# Results for sulfur vacancies: defect formation energy and gap between filled and empty levels

The table lists the defect formation energy and gap between filled and empty levels of 7 sulfur vacancies, calculated with PBE in VASP 6.6.1.

| crystal | crystal structure | defect | defect formation energy (eV) | gap between filled and empty levels (eV) |
|---|---|---|---|---|
| Al2S3 | P6_1 | S vacancy (site 2 of 3), cell of 29 atoms | 1.0 | 2.287 |
| Mg2SeS | F-43m | S vacancy, cell of 31 atoms | 4.3 | 1.472 |
| KCrP2S7 | C2 | S vacancy (site 4 of 4), cell of 32 atoms | 1.1 | 1.091 |
| AgBiS2 | R-3m | S vacancy, cell of 27 atoms | 1.4 | 0.598 |
| Sn2SeS3 | – | S vacancy, sheet, cell of 35 atoms | 1.4 | 0.462 |
| Cd6Te2SeS3 | P3m1 | S vacancy (site 1 of 3), cell of 35 atoms | 2.4 | 0.323 |
| HfSn3S8 | R-3m | S vacancy (next to 1 Hf and 2 Sn), cell of 23 atoms | 1.1 | 0.072 |

In this set, the defect formation energy did not follow the gap between filled and empty levels in any recognisable pattern. Of all entries, the gap between filled and empty levels was largest for the S vacancy in Al2S3 (2.287 eV) and smallest for the S vacancy in HfSn3S8 (0.072 eV). Energies were computed for neutral defects, with the pure elements as the reference for exchanged atoms.